Calculated values: maximum atomic spin moment and maximum gap near the Fermi level of point defects in crystals that contain tin

For 7 point defects in crystals that contain tin, the maximum atomic spin moment and maximum gap near the Fermi level were computed with PW91 using SIESTA 5.4.2, and the results are given in the table. The calculations start from structures previously relaxed with PBEsol.

```
crystal     crystal structure                               defect  max. spin moment of an atom (μB)  max. gap near the Fermi level (eV)
GeSn3O8                  Pmmm     F interstitial, cell of 25 atoms                               0.7                                0.87
SiGe2Sn3N8                 Pm                              12.5% C                               0.6                                0.31
MgZnGeSnO6                 R3           Ag-doped, cell of 40 atoms                               0.4                                1.13
ZnSnO3                    R32         Sn vacancy, cell of 39 atoms                               0.4                                1.27
Mg2GeSnO6                  R3  Mg-on-Ge antisite, cell of 40 atoms                               0.2                                3.15
Si2GeSnO8                Cmmm           Bi-doped, cell of 48 atoms                               0.2                                0.92
ZnCdSn2O6                  R3         Zn vacancy, cell of 39 atoms                               0.2                                1.47
```

Across the table, the maximum gap near the Fermi level is usually smaller where the maximum atomic spin moment is larger. Compared with Bi-doped Si2GeSnO8, the Sn vacancy in ZnSnO3 has a larger maximum atomic spin moment (0.4 μB versus 0.2 μB) but a larger maximum gap near the Fermi level (1.27 eV versus 0.92 eV), contrary to the general pattern.